Using LAK as implemented in VASP, we computed the lattice parameter a, maximum zone-centre phonon frequency without LO shift and minimum optical phonon frequency of 9 crystals with the cubic perovskite structure, and the table shows them side by side.

| crystal | a (Å) | max. phonon at Γ, no LO shift (cm⁻¹) | min. optical phonon at Γ (cm⁻¹) |
|---|---|---|---|
| LaAlO3 | 3.81 | 655.47 | 168.15 |
| SrHfO3 | 4.13 | 576.62 | 45.68 |
| TiGeO3 | 3.90 | 555.87 | -249.49 |
| SrZrO3 | 4.18 | 545.49 | -54.94 |
| PbTiO3 | 3.97 | 491.13 | -170.08 |
| KNbO3 | 4.05 | 478.57 | -280.52 |
| AgNbO3 | 4.00 | 473.95 | -256.23 |
| SrHfS3 | 4.98 | 341.77 | -71.29 |
| SrHfSe3 | 5.23 | 211.67 | -68.50 |

Of all the crystals listed, SrHfSe3 has the largest lattice parameter a (5.23 Å) and LaAlO3 the smallest lattice parameter a (3.81 Å). A higher maximum zone-centre phonon frequency without LO shift generally goes with a smaller lattice parameter a here, although individual crystals may not follow it. The rule does not hold for every pair. SrHfO3 has a higher maximum zone-centre phonon frequency without LO shift than PbTiO3 (576.62 cm⁻¹ against 491.13 cm⁻¹), yet a larger lattice parameter a (4.13 Å against 3.97 Å). In the table, negative phonon frequencies stand for imaginary ones. An imaginary frequency means the structure is not stable in this form.